The table lists Fermi velocity and basal-plane Drude plasma energy for 13 crystals of space group P6/mmm, calculated with PBEsol in the unnamed code. The column of mean atomic mass was taken from the formulas, not computed.

\begin{tabular}{lrrr}
\hline
crystal & mean atomic mass (u) & mean Fermi velocity (×10⁵ m/s) & basal-plane Drude plasma energy (eV) \\
\hline
AlP2 & 29.6 & 12.5 & 12.231 \\
TaC2 & 68.3 & 7.8 & 10.279 \\
TaP2 & 81.0 & 7.1 & 9.134 \\
NbP2 & 51.6 & 6.4 & 8.612 \\
NbB2 & 38.2 & 8.3 & 8.373 \\
SrGe2 & 77.6 & 7.1 & 5.859 \\
KAu2 & 144.3 & 10.0 & 5.295 \\
LaRu2 & 113.7 & 3.3 & 4.946 \\
Al2Mo & 50.0 & 4.0 & 4.890 \\
NbAl2 & 49.0 & 4.3 & 4.649 \\
SrGa2 & 75.7 & 5.3 & 4.323 \\
LaPd2 & 117.2 & 4.1 & 4.214 \\
VAl2 & 35.0 & 2.4 & 3.677 \\
\hline
\end{tabular}

Where the basal-plane Drude plasma energy is higher, the Fermi velocity is usually higher too. The trend breaks for TaP2 and KAu2. Although the basal-plane Drude plasma energy of TaP2 is higher, at 9.134 eV against 5.295 eV, its Fermi velocity of 7.1 ×10⁵ m/s is lower than the 10.0 ×10⁵ m/s of KAu2. Likewise, LaRu2 has a higher basal-plane Drude plasma energy than SrGa2, with 4.946 eV against 4.323 eV, but a lower Fermi velocity, with 3.3 ×10⁵ m/s against 5.3 ×10⁵ m/s. Averaged over the 3 crystals that contain phosphorus, the Fermi velocity is 8.7 ×10⁵ m/s. The remaining entries average 5.7 ×10⁵ m/s. Of all entries, AlP2 reaches the highest Fermi velocity (12.5 ×10⁵ m/s), while VAl2 has the lowest (2.4 ×10⁵ m/s).